## Data for crystals that contain vanadium: Fermi velocity and density of states near the Fermi level

This table holds calculated Fermi velocity and density of states near the Fermi level for 7 crystals that contain vanadium. I ran the calculations in GPAW 26.7.0 at the PBEsol level. For the structures I relied on a prior relaxation with PBE. No calculation was needed for the mean atomic mass, since the formula fixes it.

```
crystal,mean Fermi velocity (×10⁵ m/s),DOS within 0.2 eV of the Fermi level (states/eV per atom),mean atomic mass (u)
HfVSi (half-Heusler),2.83,1.27,85.8
VW (Cmmm),4.88,0.91,117.4
VNi2 (Immm),3.33,0.90,56.1
HfVN2 (P4/mmm),3.75,0.74,64.4
HfVGe2 (R-3m),2.70,0.73,93.7
TiVGe2 (Pmm2),3.91,0.67,61.0
TiVC2 (R-3m),4.05,0.42,30.7
```

No crystal here has a Fermi velocity above that of VW (4.88 ×10⁵ m/s) or below that of HfVGe2 (2.70 ×10⁵ m/s). The Fermi velocity and the density of states near the Fermi level do not appear to be related in any clear way here. Averaged over the 3 crystals that contain hafnium, the Fermi velocity is 3.09 ×10⁵ m/s. For the rest it is 4.04 ×10⁵ m/s.